**Crystals of space group I4/mcm: formation energy and density of states near the Fermi level**

For 6 crystals of space group I4/mcm, the formation energy and density of states near the Fermi level were calculated with VASP at the PBE level and are given in the table. The column of mean atomic mass is derived from the formula of each crystal rather than calculated.

<table>
<tr><th>crystal</th><th>formation energy (eV/atom)</th><th>mean atomic mass (u)</th><th>DOS within 0.2 eV of the Fermi level (states/eV per atom)</th></tr>
<tr><td>LuBiO3</td><td>-1.637</td><td>86.39</td><td>0.157</td></tr>
<tr><td>Tl2Au</td><td>-0.027</td><td>201.91</td><td>0.398</td></tr>
<tr><td>SrRuO3</td><td>-1.805</td><td>47.34</td><td>0.437</td></tr>
<tr><td>PtPb2</td><td>-0.145</td><td>203.16</td><td>0.540</td></tr>
<tr><td>ScBiO3</td><td>-2.230</td><td>60.39</td><td>0.583</td></tr>
<tr><td>Ta2Ir</td><td>-0.420</td><td>184.71</td><td>0.856</td></tr>
</table>

With -0.027 eV/atom, Tl2Au has the highest formation energy in the table, while ScBiO3 has the lowest, -2.230 eV/atom. Crystals with a higher mean atomic mass mostly also have a higher formation energy. The trend is broken by PtPb2 and Tl2Au. With 203.16 u, PtPb2 has a higher mean atomic mass than Tl2Au with 201.91 u, but the formation energy of PtPb2 (-0.145 eV/atom) is lower than that of Tl2Au (-0.027 eV/atom). Of the crystals in the table, 3 contain oxygen. Their mean formation energy is -1.891 eV/atom, while that of the others is -0.197 eV/atom.